Listed below are 7 crystals that contain oxygen with their effective electron mass, band gap and volume per atom, as computed with WC in SIESTA.

| crystal | structure | electron mass (mₑ) | band gap (eV) | volume per atom (Å³) |
|---|---|---|---|---|
| HfO2 | Pca2_1 | 1.905 | 4.269 | 10.980 |
| BaZr2PbO6 | Amm2 | 0.609 | 3.325 | 14.603 |
| CuScO2 | R-3m | 0.662 | 2.286 | 12.541 |
| ZrHf2Pb3O9 | Pmm2 | 0.299 | 2.208 | 14.203 |
| AlGaIn2O6 | P-6m2 | 0.220 | 1.643 | 11.392 |
| Ti2SiGeO8 | Immm | 0.608 | 1.057 | 9.614 |
| Sr3Bi2O8 | R-3m | 0.219 | 0.811 | 16.882 |

Crystals with a larger effective electron mass generally have a larger band gap as well. CuScO2 departs from this tendency: its effective electron mass is larger than that of BaZr2PbO6 (0.662 mₑ against 0.609 mₑ), yet its band gap is smaller (2.286 eV against 3.325 eV). The effective electron mass ranges from 0.219 mₑ for Sr3Bi2O8 to 1.905 mₑ for HfO2.